### Computed density and bulk modulus for crystals of space group P4/mmm

Using UPET, the density and bulk modulus were calculated at the PET-OMAD-S level for 10 crystals of space group P4/mmm, and the values are summarised in the following table.

```
crystal,density (g/cm³),bulk modulus (GPa)
CsPbBrCl2,4.39,21.97
Al2RhIr,10.95,209.62
TaNbRu2,12.70,236.39
Y6GaPbC2,6.14,77.94
HfWSi2,11.14,171.97
La2SeS,6.26,62.26
TaVC2,10.63,298.33
Na4SeS,2.30,24.96
Cs2CdPbBr6,4.80,22.94
CsSnICl2,3.99,22.03
```

- Broadly speaking, the bulk modulus follows the density: where one is higher, the other is usually higher.
- The comparison of CsPbBrCl2 with Na4SeS runs counter to this trend. Although CsPbBrCl2 has the higher density of the two (4.39 g/cm³ against 2.30 g/cm³), its bulk modulus is lower (21.97 GPa against 24.96 GPa).
- Crystals that contain caesium, of which there are 3, show a mean bulk modulus of 22.31 GPa, against 154.50 GPa for the rest of the table.